Listed here are 7 crystals of three elements together with their elastic constant C13 and basal-plane thermal expansion coefficient at 300 K, each value having been calculated at the PET-OMAD-S level in UPET.

```
crystal           C13 (GPa)  basal-plane thermal expansion coefficient at 300 K (×10⁻⁶/K)
Al3As2P (P3m1)           39                                                             4
Ta2MoN3 (P-6m2)         194                                                             5
VSiGe (I4mm)             81                                                             9
ZrHfGe2 (P4/mmm)         29                                                             9
LiAlO2 (R-3m)            25                                                            13
AlPO4 (I-4)              13                                                            19
NaMgAs (P4/nmm)          18                                                            37
```

The basal-plane thermal expansion coefficient at 300 K is largest for NaMgAs, with 37 ×10⁻⁶/K, and smallest for Al3As2P, with 4 ×10⁻⁶/K. As a rule, those crystals whose elastic constant C13 is higher have a basal-plane thermal expansion coefficient at 300 K that is smaller. Not every pair follows the trend. Ta2MoN3, whose elastic constant C13 is higher than that of Al3As2P (194 GPa versus 39 GPa), has a basal-plane thermal expansion coefficient at 300 K of 5 ×10⁻⁶/K, which is larger than the 4 ×10⁻⁶/K found for Al3As2P.